Gold-doped crystals: change in volume per atom, density of states near the Fermi level and maximum atomic spin moment

The change in volume per atom, density of states near the Fermi level and maximum atomic spin moment in the following table were computed in the unnamed code with PBEsol, for 17 gold-doped crystals.

| crystal | crystal structure | defect | change in volume (%) | DOS within 0.4 eV of the Fermi level (states/eV per atom) | max. spin moment of an atom (μB) |
|---|---|---|---|---|---|
| InNi3 | Cu3Au type | Au-doped, cell of 32 atoms | 1.83 | 1.134 | 0.3 |
| MnPt5P | P4/mmm | Au-doped, cell of 28 atoms | 0.64 | 0.403 | 4.0 |
| Fe3Ni13 | P-6m2 | Au-doped, cell of 48 atoms | 1.40 | 1.008 | 2.8 |
| FeNi3 | I4/mmm | Au-doped, cell of 32 atoms | 2.14 | 0.961 | 2.8 |
| HfCoNiSi2 | C2/m | Au-doped, cell of 30 atoms | 2.38 | 0.600 | 0.3 |
| Al4CoNi3 | P4/mmm | Au-doped, cell of 64 atoms | 1.25 | 0.510 | 0.5 |
| ErYCu2 | Heusler | Au-doped, cell of 32 atoms | 1.08 | 1.572 | 2.6 |
| FeNiPt2 | P4/mmm | Au-doped, cell of 32 atoms | 1.69 | 0.967 | 3.2 |
| HfCoPt6 | P4/mmm | Au-doped, cell of 32 atoms | 1.16 | 0.961 | 2.2 |
| FeNi | P4/mmm | Au-doped, cell of 32 atoms | 2.20 | 0.792 | 2.6 |
| Fe3Ni4Pd3Pt2 | P2/m | Au-doped, cell of 24 atoms | 0.55 | 0.930 | 3.1 |
| Fe2Co3Ni3 | Pmmm | Au-doped, cell of 32 atoms | 2.11 | 0.863 | 2.7 |
| FePd3 | Cu3Au type | Au-doped, cell of 32 atoms | 0.56 | 1.051 | 3.3 |
| MnNi | CsCl type | Au-doped, cell of 32 atoms | 2.09 | 0.804 | 3.4 |
| MnFeNi5Pt | Immm | Au-doped, cell of 32 atoms | 0.57 | 0.851 | 3.2 |
| Co5Ni4 | I4/mmm | Au-doped, cell of 27 atoms | 2.56 | 1.078 | 1.7 |
| Co3Rh | Cu3Au type | Au-doped, cell of 32 atoms | 0.84 | 1.337 | 1.7 |

The density of states near the Fermi level ranges from 0.403 states/eV per atom for Au-doped MnPt5P to 1.572 states/eV per atom for Au-doped ErYCu2. Comparing the maximum atomic spin moment with the density of states near the Fermi level, there is no clear relation between them for this set of crystals.